# Calculated transverse speed of sound, mean nearest-neighbour distance, band gap and shear modulus for crystals that contain oxygen

So what we're looking at is transverse speed of sound, mean nearest-neighbour distance, band gap and shear modulus for 10 crystals that contain oxygen, all calculated with PBE+D3(BJ) in SIESTA.

| crystal | transverse speed of sound (km/s) | mean nearest-neighbour distance (Å) | band gap (eV) | shear modulus (GPa) |
|---|---|---|---|---|
| Cd4S3O (P-43m) | 1.5 | 2.3578 | 0.51 | 12 |
| Sr2InSbO6 (P4/mmm) | 3.1 | 2.1822 | 0.00 | 56 |
| Ba2LaSbO6 (C2/m) | 2.2 | 2.2173 | 3.31 | 32 |
| MgCdO2 (P4/mmm) | 3.5 | 2.2753 | 0.38 | 71 |
| MgO (rock salt) | 6.2 | 2.1158 | 4.55 | 135 |
| Mg3CdO4 (Pm-3m) | 4.5 | 2.2102 | 1.13 | 95 |
| MgZn6O7 (Imm2) | 2.7 | 1.9870 | 1.10 | 38 |
| Zn3CdO4 (P-43m) | 2.2 | 2.0135 | 0.48 | 30 |
| MgZn3Cd2O6 (C2) | 2.2 | 2.0238 | 0.67 | 27 |
| Ba2InSbO6 (P4/mmm) | 3.4 | 2.2228 | 0.00 | 77 |

- For shear modulus, the two ends are MgO at 135 GPa and Cd4S3O at 12 GPa.
- There's a tendency here. Where the shear modulus is higher, the transverse speed of sound is usually higher as well.
- If you compare Ba2InSbO6 with MgCdO2, it goes against the trend. Ba2InSbO6 has the higher shear modulus (77 GPa against 71 GPa), and still its transverse speed of sound (3.4 km/s) is lower than that of MgCdO2 (3.5 km/s).

So the band gaps here, from PBE+D3(BJ), are likely smaller than measured ones, as is usual for this method. It is worth keeping in mind that some of these crystals exist only on paper. The calculations say nothing about whether each one can actually be made.